### Crystals of space group P6_3mc: mean nearest-neighbour distance, band gap and density

For 8 crystals of space group P6_3mc, mean nearest-neighbour distance, band gap and density were calculated with rev-vdW-DF2 using VASP 6.6.1 and are tabulated below.

| crystal | mean nearest-neighbour distance (Å) | band gap (eV) | density (g/cm³) |
|---|---|---|---|
| TiSiC2 | 1.94 | 1.156 | 3.5 |
| HfSiC2 | 1.97 | 0.996 | 7.3 |
| ZrSiC2 | 1.98 | 0.807 | 4.5 |
| PtSeS | 2.46 | 0.188 | 8.3 |
| PbTe | 3.03 | 0.000 | 7.5 |
| PtTeSe | 2.65 | 0.000 | 9.6 |
| MoPI | 2.56 | 0.000 | 6.8 |
| ZrTeSe | 2.78 | 0.000 | 5.9 |

Where the mean nearest-neighbour distance is larger, the band gap is mostly smaller. The series TiSiC2 1.156 eV, ZrSiC2 0.807 eV, HfSiC2 0.996 eV changes one element down a group without a steady change in the band gap. Mean band gap: 0.986 eV for the 3 crystals that contain carbon, 0.038 eV for the rest.